**Calculated values of densities of states near the Fermi level across crystals of space group P4/mmm**

What follows is a table of densities of states near the Fermi level for 15 crystals of space group P4/mmm, computed with SIESTA at the PBEsol level. The crystal structures used here had already been relaxed with r2SCAN before these calculations were run. The mean atomic mass listed here follows from the formula and is therefore independent of the calculations.

| crystal | mean atomic mass (u) | DOS within 0.2 eV of the Fermi level (states/eV per atom) |
|---|---|---|
| Al2CoNi | 42.9 | 0.57 |
| Al4CuRh | 45.7 | 0.46 |
| BaCaNb2O6 | 45.9 | 0.25 |
| ZrMoC2 | 52.8 | 0.43 |
| Zr3NbN4 | 52.8 | 0.36 |
| LuFe2BiO6 | 59.2 | 0.52 |
| Cr5Mo3 | 68.5 | 0.70 |
| TaNbC2 | 74.5 | 0.33 |
| Ta2Al5Pt | 86.5 | 0.80 |
| NiPdSn4 | 106.7 | 0.43 |
| InAg6Sn | 110.1 | 0.30 |
| TlPd5As | 115.9 | 0.16 |
| TaNbRu2 | 119.0 | 0.89 |
| TaRh6W | 122.8 | 0.60 |
| Cs2AuAsI6 | 129.9 | 0.28 |

Among the crystals listed, the highest density of states near the Fermi level belongs to TaNbRu2 (0.89 states/eV per atom) and the lowest density of states near the Fermi level to TlPd5As (0.16 states/eV per atom). No clear trend connects the mean atomic mass with the density of states near the Fermi level here.